The table below lists the shear modulus and longitudinal speed of sound of 16 crystals of three elements, all calculated with PET-MAD-S 1.6 in UPET.

| crystal | shear modulus (GPa) | longitudinal speed of sound (km/s) |
|---|---|---|
| ZrHfN2 (P3m1) | 173 | 6.6 |
| WSiGe (Cmme) | 154 | 6.0 |
| Ta3NbN5 (Cm) | 127 | 6.1 |
| GeSnO4 (Cmmm) | 119 | 7.6 |
| ScAl5N6 (P3m1) | 89 | 9.6 |
| Ti3Al2W (P4/mmm) | 58 | 5.5 |
| ScCuSn (half-Heusler) | 53 | 4.9 |
| Sc2GeS (R-3m) | 49 | 5.9 |
| BaAlGe (P-6m2) | 36 | 4.6 |
| BaSr3F8 (Pm-3m) | 35 | 5.1 |
| ZnPbP2 (P-4m2) | 32 | 4.3 |
| Pb2SeS (Imma) | 25 | 3.3 |
| La4Bi3Sb (Pm-3m) | 24 | 3.1 |
| CdZnS2 (R3m) | 22 | 4.6 |
| Ga2CdS4 (Ama2) | 21 | 4.2 |
| Na3SI (Pm-3m) | 12 | 3.7 |

Of all the crystals in the table, ScAl5N6 has the highest longitudinal speed of sound, 9.6 km/s, and La4Bi3Sb the lowest, 3.1 km/s. As a broad tendency, the crystals with the higher shear modulus are also those with the higher longitudinal speed of sound, but the tendency admits exceptions. Exceptions exist, and WSiGe and ScAl5N6 provide one. Although WSiGe has the higher shear modulus of the two, 154 GPa against 89 GPa, its longitudinal speed of sound of 6.0 km/s is lower than that of ScAl5N6, 9.6 km/s. The 3 crystals that contain nitrogen have a mean longitudinal speed of sound of 7.4 km/s, the others one of 4.8 km/s.